The table lists the change in volume per atom, density of states near the Fermi level and distance to the site's neighbours of 11 point defects in crystals that contain hafnium, calculated with PBE in VASP.

| crystal | crystal structure | defect | change in volume (%) | DOS within 0.4 eV of the Fermi level (states/eV per atom) | mean distance to neighbours (Å) |
|---|---|---|---|---|---|
| HfWN2 | P-6m2 | 25% Nb | 0.57 | 0.18 | 2.1982 |
| ZrHf3Ti2N6 | Pm | C-doped, cell of 24 atoms | 0.58 | 0.35 | 2.1968 |
| HfMoCN | P3m1 | P-doped, cell of 36 atoms | 2.88 | 0.38 | 2.4021 |
| Hf5Si3N | P6_3/mcm | Zr-doped, cell of 36 atoms | 0.19 | 0.38 | 2.7672 |
| HfN | rock salt | 25% W | -2.94 | 0.39 | 2.2596 |
| HfTiSi2 | P2_1/m | 12.5% Al | 1.59 | 0.41 | 2.6912 |
| ZrHfW4 | F-43m | Cr-doped, cell of 24 atoms | -1.18 | 0.50 | 2.6379 |
| Hf2Al3Cu | R-3m | Pb-doped, cell of 24 atoms | 2.57 | 0.63 | 2.7586 |
| Hf4Ti4Si5 | Cmmm | Ga-doped, cell of 26 atoms | 0.46 | 0.89 | 2.7134 |
| HfZn2 | cubic Laves | Au-doped, cell of 24 atoms | 0.93 | 0.91 | 2.6472 |
| ZrHf | WC type | 12.5% Ta | -1.22 | 1.08 | 3.1458 |

The density of states near the Fermi level ranges from 0.18 states/eV per atom for HfWN2 with 25% Nb to 1.08 states/eV per atom for ZrHf with 12.5% Ta. The data show a tendency for the distance to the site's neighbours to be larger in crystals whose density of states near the Fermi level is higher. Au-doped HfZn2 and Zr-doped Hf5Si3N run counter to this trend. The density of states near the Fermi level is 0.91 states/eV per atom for Au-doped HfZn2 and 0.38 states/eV per atom for Zr-doped Hf5Si3N, whereas the distance to the site's neighbours is 2.6472 Å and 2.7672 Å, so that the distance to the site's neighbours of Au-doped HfZn2 is smaller despite its higher density of states near the Fermi level. A mean density of states near the Fermi level of 0.34 states/eV per atom is found for the 5 crystals that contain nitrogen, against 0.74 states/eV per atom for the rest.